# Crystals of space group Imma, calculated longitudinal speed of sound, shear modulus and maximum zone-centre phonon frequency without LO shift

Below are the longitudinal speed of sound, shear modulus and maximum zone-centre phonon frequency without LO shift of 10 crystals of space group Imma. The values come from PET-OMAD-S calculations done in UPET, not from measurement.

| crystal | longitudinal speed of sound (km/s) | shear modulus (GPa) | max. phonon at Γ, no LO shift (cm⁻¹) |
|---|---|---|---|
| TiSnS4 | 4.45 | 26.4 | 348.74 |
| Zr4SiC | 4.66 | 32.4 | 546.37 |
| MgPtPb | 3.20 | 33.4 | 297.65 |
| Hf4SiC | 3.61 | 34.8 | 562.60 |
| ZrVRe | 4.65 | 43.2 | 324.63 |
| AlCuAg | 4.91 | 55.2 | 475.18 |
| TiCoCuO4 | 6.80 | 55.6 | 618.17 |
| TiVRe | 5.13 | 58.9 | 395.90 |
| AlCuIr | 4.98 | 76.2 | 542.20 |
| Ge2SnN4 | 7.15 | 113.2 | 769.74 |

- The shear modulus ranges from 26.4 GPa for TiSnS4 to 113.2 GPa for Ge2SnN4.
- In most cases, the crystal with the higher longitudinal speed of sound also has the higher shear modulus.
- An example that does not fit is TiSnS4, whose longitudinal speed of sound (4.45 km/s) is higher than that of MgPtPb (3.20 km/s), although its shear modulus (26.4 GPa) is lower than that of MgPtPb (33.4 GPa).
- Zr4SiC and Hf4SiC are another exception. Zr4SiC has the higher longitudinal speed of sound (4.66 km/s against 3.61 km/s), yet its shear modulus is lower than that of Hf4SiC (32.4 GPa against 34.8 GPa).